## Calculated minimum optical phonon frequencies of crystals of space group R3

We start with 7 crystals of space group R3. Their minimum optical phonon frequencies were calculated with PET-OMAD-S in UPET, and the table shows the results. The mean atomic mass in the table is not a calculated result. It follows directly from the chemical formula.

| crystal | min. optical phonon at Γ (cm⁻¹) | mean atomic mass (u) |
|---|---|---|
| Si3Ge3N8 | 165 | 29.59 |
| Li2TiWO6 | 159 | 34.16 |
| Si3Sn3N8 | 105 | 39.46 |
| Ge3Sn3N8 | 90 | 49.01 |
| SrSiAs | -88 | 63.54 |
| Ag6BiPS6 | 12 | 77.11 |
| Nb3AlPtMo3 | 105 | 98.58 |

If you sort the table by mean atomic mass, you will find that a higher mean atomic mass generally means a lower minimum optical phonon frequency. Look at Nb3AlPtMo3 and SrSiAs to see that the rule is not strict: Nb3AlPtMo3 has a higher mean atomic mass (98.58 u against 63.54 u), but a higher minimum optical phonon frequency (105 cm⁻¹ against -88 cm⁻¹). At one end of the range is Si3Ge3N8, whose minimum optical phonon frequency is highest in the table at 165 cm⁻¹, and at the other end is SrSiAs, whose minimum optical phonon frequency is lowest, at -88 cm⁻¹.

For newcomers to phonon tables: an imaginary frequency is listed as a negative number. If one appears, the structure cannot be stable in the form that was calculated. It should be kept in mind that these calculations cannot show whether each crystal can be made. Some exist only on paper.